We run VASP 6.6.1 with optB86b-vdW on 13 crystals of space group R3 and report their calculated minimum direct gaps in the table. A relaxation with PBE precedes these calculations and fixes the structures. Unlike the other columns, the mean atomic mass depends only on the formula.

```
crystal      mean atomic mass (u)  minimum direct gap (eV)
LaSc2GaO6                   39.45                     4.34
HfZn2SiO6                   43.33                     3.28
Mg2ZrTiS6                   38.01                     1.35
Na2Nb2Se3O3                 51.67                     0.77
AlGa3O6                     33.21                     3.22
Li2HfWS6                    56.86                     0.79
HfZn2SnO6                   52.40                     2.54
Li2HfWSe6                   85.00                     0.45
Li2TaNbS6                   48.01                     0.94
HfZn2GeO6                   47.79                     2.83
HfZn2PbO6                   61.24                     1.46
Li2TaNbO6                   38.37                     3.54
Li2HfWO6                    47.22                     3.04
```

- Of all entries, LaSc2GaO6 has the largest minimum direct gap, at 4.34 eV, and Li2HfWSe6 has the smallest, at 0.45 eV.
- Crystals with a higher mean atomic mass mostly have a smaller minimum direct gap.
- Li2HfWO6 and Mg2ZrTiS6 run against this tendency: Li2HfWO6 has the higher mean atomic mass of the two (47.22 u against 38.01 u), yet its minimum direct gap, 3.04 eV, is larger than that of Mg2ZrTiS6, 1.35 eV.
- Another exception involves LaSc2GaO6 and AlGa3O6. Although the mean atomic mass of LaSc2GaO6 is higher (39.45 u against 33.21 u), the minimum direct gap of LaSc2GaO6 is larger than that of AlGa3O6 (4.34 eV against 3.22 eV).
- The mean atomic mass barely separates Li2TaNbS6 (48.01 u) from Li2HfWO6 (47.22 u), yet their minimum direct gap differs clearly, at 0.94 eV and 3.04 eV.
- Splitting the table, we find a mean minimum direct gap of 2.78 eV for the 9 crystals that contain oxygen and of 0.88 eV for all others.